# Crystals of space group P2/m compared by formation energy and net spin moment per atom

The table lists the formation energy and net spin moment per atom of 10 crystals of space group P2/m, calculated with PBE in VASP. Unlike the other columns, the mean atomic mass follows directly from the formula.

```
crystal    mean atomic mass (u)  formation energy (eV/atom)  net moment per atom (μB)
ZrHfMo2O8                    49                      −2.537                     0.333
Mg3CuO4                      25                      −2.147                     0.040
V9Cr3B8                      35                      −0.704                     0.000
TiCrMo2N4                    43                      −0.627                     0.000
Mn5Ir7B3                    110                      −0.250                     0.000
Fe7Co6Ni                     57                      −0.040                     2.191
V2FeNiSb8                    99                      −0.027                     0.001
MnFe7                        56                       0.025                     2.028
Ni3Cu3Ir2                    94                       0.077                     0.234
ZnCo4Rh11                    90                       0.401                     0.000
```

Across these crystals, the mean atomic mass does not follow the net spin moment per atom in any clear way. The 3 crystals that contain iron have a mean net spin moment per atom of 1.407 μB, the others one of 0.087 μB.